This table gives maximum atomic spin moment and band gap for 8 crystals that contain oxygen. The values are not measured. They were calculated with PBE, using VASP.

```
crystal           structure  max. spin moment of an atom (μB)  band gap (eV)
HfTi2TaO8             P-4m2                              0.43           0.00
VCrO4               P-42_1m                              2.42           0.00
HfV2O6                 C222                              0.94           0.00
CrPdO2                 R-3m                              2.75           0.00
EuCO3                   R3m                              6.66           0.43
Hf2TiVO8                 Cm                              0.95           0.52
FeSbO3                  R3c                              3.73           0.96
GdAlO3     cubic perovskite                              6.77           1.85
```

As a rule of thumb for this table, the larger the maximum atomic spin moment, the larger the band gap. Not every pair of crystals follows it. The tendency does not hold for CrPdO2 and Hf2TiVO8. For CrPdO2, the maximum atomic spin moment is 2.75 μB and the band gap is 0.00 eV. For Hf2TiVO8, they are 0.95 μB and 0.52 eV. So CrPdO2 has the larger maximum atomic spin moment but the smaller band gap. EuCO3 and GdAlO3 have nearly the same maximum atomic spin moment (6.66 μB and 6.77 μB), but clearly different band gaps (0.43 eV and 1.85 eV).